## Computed elastic constant C13 and elastic constant C12 for a set of crystals of space group R3c

The following table holds the elastic constant C13 and elastic constant C12 of 12 crystals of space group R3c. The values come from calculations in UPET with PET-MAD-S 1.6.

| crystal | C13 (GPa) | C12 (GPa) |
|---|---|---|
| Na3AsS3 | 15 | 23.11 |
| LiVS3 | 24 | 26.43 |
| CaHgBr3 | 24 | 27.76 |
| LiAgH3 | 34 | 34.31 |
| Cu3AsS3 | 33 | 36.34 |
| CaHgH3 | 28 | 42.63 |
| LiAgCl3 | 27 | 44.30 |
| LiNbO3 | 63 | 55.62 |
| SrHgF3 | 43 | 59.04 |
| CaHgF3 | 46 | 62.33 |
| AlInS3 | 50 | 69.86 |
| HfZnO3 | 117 | 147.47 |

In most cases, a higher elastic constant C12 goes with a higher elastic constant C13. LiAgCl3 and LiAgH3 depart from this tendency. The elastic constant C12 of LiAgCl3 is higher (44.30 GPa against 34.31 GPa), but its elastic constant C13 is lower (27 GPa against 34 GPa).